# Computed effective electron mass and effective hole mass for crystals that contain cadmium

Listed here are 15 crystals that contain cadmium together with their effective electron mass and effective hole mass, which were computed with r2SCAN using VASP. The calculations start from structures that had already been relaxed with PBEsol. The mean atomic mass listed in the table is not a result of the calculations but follows directly from the chemical formula.

| crystal | structure | electron mass (mₑ) | hole mass (mₑ) | mean atomic mass (u) |
|---|---|---|---|---|
| ZnCd3Te4 | Cm | 0.11 | 0.282 | 114 |
| Mg3ZnCd4Te8 | I-4m2 | 0.14 | 0.302 | 101 |
| Zn3CdSeS3 | R3m | 0.17 | 0.384 | 60 |
| Zn2In2CdO6 | R3m | 0.16 | 0.803 | 52 |
| CdF2 | rutile | 0.45 | 2.401 | 50 |
| Cd2Ag2AsPO8 | Amm2 | 0.32 | 1.998 | 48 |
| Mg2ZnCdS4 | Pm | 0.24 | 0.743 | 44 |
| Cd2As2O7 | C2/m | 0.29 | 1.587 | 44 |
| MgCdO2 | P3m1 | 0.25 | 0.860 | 42 |
| Al2CdS4 | spinel | 0.43 | 0.677 | 42 |
| MgZn2CdO4 | Pm | 0.22 | 0.718 | 41 |
| CaMg2CdS4 | Cm | 0.28 | 1.629 | 41 |
| Mg2ZnCdS2O2 | Pm | 0.24 | 0.698 | 40 |
| Li2CdGeO4 | C2/m | 0.38 | 1.536 | 33 |
| Mg2CdC3N6 | C2/m | 1.04 | 1.033 | 23 |

The effective hole mass ranges from 0.282 mₑ for ZnCd3Te4 up to 2.401 mₑ for CdF2. There is a general tendency for the effective hole mass to be larger in crystals whose effective electron mass is larger. This is not without exceptions. Al2CdS4, whose effective electron mass of 0.43 mₑ is larger than that of MgCdO2 (0.25 mₑ), has an effective hole mass of 0.677 mₑ, which is smaller than the 0.860 mₑ of MgCdO2. Among the 7 crystals that contain zinc, the effective hole mass averages 0.561 mₑ, whereas the others give a mean of 1.465 mₑ.